**Band gap, shortest interatomic distance and width of the top valence band across a set of crystals of three elements**

For 10 crystals of three elements the table gives band gap, shortest interatomic distance and width of the top valence band. The numbers were calculated with PBEsol, run in the unnamed code.

```
crystal,structure,band gap (eV),shortest distance (Å),top valence band width (eV)
Zn2SnO4,spinel,0.44,1.98,0.3
SnTeO3,R3c,2.18,1.95,0.5
K2NiO2,I4/mmm,0.70,1.68,0.7
CdIn2Se4,P-42m,0.88,2.61,0.8
GaAgSe2,chalcopyrite,0.23,2.43,1.0
BaTiO3,R3m,2.32,1.88,1.0
AgInTe2,chalcopyrite,0.08,2.75,1.1
In2HgTe4,I-4,0.50,2.81,1.1
AlHO2,Pnnm,6.08,1.21,1.2
ZrSeO,P4/nmm,0.42,2.19,2.7
```

In2HgTe4 has the largest shortest interatomic distance in the table, 2.81 Å, while AlHO2 has the smallest, 1.21 Å. As the shortest interatomic distance goes up, the band gap mostly goes down. Compare CdIn2Se4 and Zn2SnO4. The shortest interatomic distance of CdIn2Se4 is larger (2.61 Å against 1.98 Å), but its band gap is larger (0.88 eV against 0.44 eV). In2HgTe4 and GaAgSe2 likewise go against the tendency. Although In2HgTe4 has a larger shortest interatomic distance than GaAgSe2 (2.81 Å and 2.43 Å), the band gap of In2HgTe4 is larger (0.50 eV and 0.23 eV). Averaged over the 6 crystals that contain oxygen, the shortest interatomic distance is 1.81 Å, against 2.65 Å for the rest.